The work function, mean nearest-neighbour distance and surface energy of films with (11-20) faces that contain carbon

This section treats 12 films with (11-20) faces that contain carbon. The table gives their work function, mean nearest-neighbour distance and surface energy, each computed with PBEsol in GPAW.

```
crystal,crystal structure,film,work function (eV),mean nearest-neighbour distance (Å),surface energy (J/m²)
GeC5(11-20),P3m1,4.1 Å,5.2,1.5291,1.41
SiC(11-20),P3m1,7.7 Å,4.9,1.7284,2.77
SiC2(11-20),P-3m1,8.7 Å,4.9,1.6065,1.84
LiMoC2(11-20),R-3m,7.7 Å,4.8,1.9497,0.75
MoSiC2(11-20),R3m,9.3 Å,4.7,1.8961,2.08
SiGeC(11-20),P3m1,8.3 Å,4.6,1.9667,1.11
TaSi2C3(11-20),P3m1,4.2 Å,4.6,1.7727,1.39
Si2GeC(11-20),R3m,10.0 Å,4.5,2.0196,0.55
Ge3Sn2C(11-20),P3m1,5.9 Å,4.4,2.2686,0.56
MoC(11-20),WC type,7.2 Å,4.3,2.1012,3.73
VGaC2(11-20),R3m,4.9 Å,4.1,1.8672,2.08
Ta2C(11-20),CdI2 type,4.6 Å,3.7,2.0987,3.71
```

On the whole, the mean nearest-neighbour distance falls as the work function rises, although the trend admits exceptions. SiGeC(11-20) and VGaC2(11-20) depart from the trend. With a work function of 4.6 eV, SiGeC(11-20) exceeds VGaC2(11-20) (4.1 eV), yet the mean nearest-neighbour distance of SiGeC(11-20), 1.9667 Å, is larger than that of VGaC2(11-20), 1.8672 Å. The work function spans a range from 3.7 eV for Ta2C(11-20) to 5.2 eV for GeC5(11-20).